Table of elastic constant C33, elastic constant C13, volume per atom and formation energy for crystals that contain tin

The following table contains the calculated elastic constant C33, elastic constant C13, volume per atom and formation energy for 16 crystals that contain tin. All values were obtained with PET-OMAD-S in UPET.

| crystal | structure | C33 (GPa) | C13 (GPa) | volume per atom (Å³) | formation energy (eV/atom) |
|---|---|---|---|---|---|
| GeSnTeSe | R3m | 50.84 | 26.9 | 26.31 | -0.262 |
| SiSn3Pb6 | R3m | 59.19 | 24.6 | 36.86 | 0.247 |
| Si2Ge3Sn | I-4m2 | 95.53 | 47.7 | 23.44 | 0.053 |
| Ge4SnTe2Se3 | R3m | 43.21 | 30.6 | 24.48 | -0.214 |
| Cs2CdSnCl6 | P4/mmm | 60.00 | 12.9 | 30.82 | -1.502 |
| GeSn2Te2Se | P-3m1 | 65.61 | 40.5 | 27.60 | -0.276 |
| Cu5PdSn6 | P-3m1 | 149.07 | 63.0 | 18.49 | -0.146 |
| Hf3SnS8 | I-42m | 160.24 | 59.5 | 20.06 | -1.158 |
| MgSnPbSe3 | P3m1 | 80.36 | 43.3 | 25.04 | -0.717 |
| Si2GeSn2C3 | R3m | 136.85 | 24.2 | 15.52 | 0.373 |
| V6GeSn | P-6m2 | 309.98 | 103.5 | 14.06 | -0.125 |
| Ge6SnPb5 | P-4m2 | 53.26 | 35.7 | 31.12 | 0.232 |
| HfSnTe4 | I-4 | 29.73 | 11.7 | 35.75 | -0.190 |
| CdSnSbP | R3m | 78.12 | 34.8 | 29.75 | 0.107 |
| GeSnSe4 | I-4 | 31.58 | 16.9 | 28.09 | -0.246 |
| MgSnSeS | R3m | 96.53 | 45.6 | 22.07 | -0.864 |

A tendency was seen for the elastic constant C13 to be higher in crystals with a higher elastic constant C33. An exception was Si2GeSn2C3, whose elastic constant C33 of 136.85 GPa exceeded the 65.61 GPa of GeSn2Te2Se, while its elastic constant C13 of 24.2 GPa was lower than the 40.5 GPa of GeSn2Te2Se. Cs2CdSnCl6 and Ge4SnTe2Se3 were also an exception: Cs2CdSnCl6 had the higher elastic constant C33 (60.00 GPa against 43.21 GPa), yet its elastic constant C13 was lower than that of Ge4SnTe2Se3 (12.9 GPa against 30.6 GPa). The elastic constant C13 ranged from 11.7 GPa for HfSnTe4 to 103.5 GPa for V6GeSn.